**Summary of formation energy, elastic constant C13, estimated Vickers hardness and Debye temperature for crystals of two elements**

Below are 6 crystals of two elements. Their formation energy, elastic constant C13, estimated Vickers hardness and Debye temperature were calculated using rev-vdW-DF2 as implemented in CP2K 2026.2.

| crystal | structure | formation energy (eV/atom) | C13 (GPa) | estimated Vickers hardness (GPa) | elastic Debye temperature (K) |
|---|---|---|---|---|---|
| GeSn | wurtzite | 0.0601 | 18 | 4 | 241.9 |
| Ge3C | R3m | 0.5744 | 36 | 8 | 387.6 |
| InN | wurtzite | -0.0227 | 78 | 8 | 365.0 |
| SnC3 | P-4m2 | 1.5461 | 111 | 15 | 616.1 |
| GeC3 | P-4m2 | 0.8724 | 118 | 34 | 1052.6 |
| SiC3 | P-4m2 | 0.3980 | 130 | 40 | 1461.4 |

On the whole, the Debye temperature is higher where the estimated Vickers hardness is higher.